## Calculated band gap, density, mean nearest-neighbour distance and formation energy of crystals that contain chlorine

Calculations with ABINIT 10.8.3 at the PBE level yielded the band gap, density, mean nearest-neighbour distance and formation energy reported below for 14 crystals that contain chlorine.

| crystal | band gap (eV) | density (g/cm³) | mean nearest-neighbour distance (Å) | formation energy (eV/atom) |
|---|---|---|---|---|
| Cs6IClO2 (P-6m2) | 1.694 | 4.0 | 3.0790 | −1.3477 |
| CsPbCl3 (cubic perovskite) | 2.222 | 3.9 | 3.1087 | −1.5709 |
| Cs2Sn4Br5Cl5 (Cm) | 2.943 | 3.8 | 2.8397 | −1.2547 |
| Rb2Sn4Br5Cl5 (Cm) | 2.819 | 3.8 | 2.8299 | −1.2338 |
| Sr2ClF3 (R3m) | 5.851 | 3.6 | 2.5249 | −3.5485 |
| Na3I2Cl (P-3m1) | 3.268 | 3.2 | 3.1032 | −1.5138 |
| Cs6Se2ICl (P-6m2) | 1.652 | 3.2 | 3.5673 | −1.2240 |
| Sr2TeCl2 (Ibam) | 2.590 | 3.0 | 2.9707 | −2.0696 |
| NaLiBrCl (R3m) | 4.461 | 2.7 | 2.7476 | −1.7258 |
| Sr2SCl2 (Ibam) | 3.189 | 2.7 | 2.8846 | −2.2555 |
| K2SnCl6 (P4/mnc) | 2.631 | 2.5 | 2.6636 | −1.5049 |
| Mg2AsCl (R3m) | 0.000 | 2.4 | 2.5502 | −0.8352 |
| KCl (CsCl type) | 4.808 | 2.2 | 3.3207 | −1.9206 |
| KCl (rock salt) | 5.049 | 1.9 | 3.1903 | −2.0066 |

A smaller band gap is mostly found in crystals whose formation energy is higher. For Na3I2Cl and Sr2TeCl2 the tendency does not hold. With −1.5138 eV/atom, the formation energy of Na3I2Cl is higher than the −2.0696 eV/atom of Sr2TeCl2, yet its band gap, 3.268 eV, is larger than 2.590 eV.

A further exception concerns Cs2Sn4Br5Cl5 and CsPbCl3: although Cs2Sn4Br5Cl5 has the higher formation energy (−1.2547 eV/atom against −1.5709 eV/atom), its band gap of 2.943 eV is larger than the 2.222 eV found for CsPbCl3. The band gap ranges from 0.000 eV for Mg2AsCl to 5.851 eV for Sr2ClF3. A mean band gap of 4.163 eV is found for the 3 crystals that contain potassium, against 2.790 eV for the remaining crystals.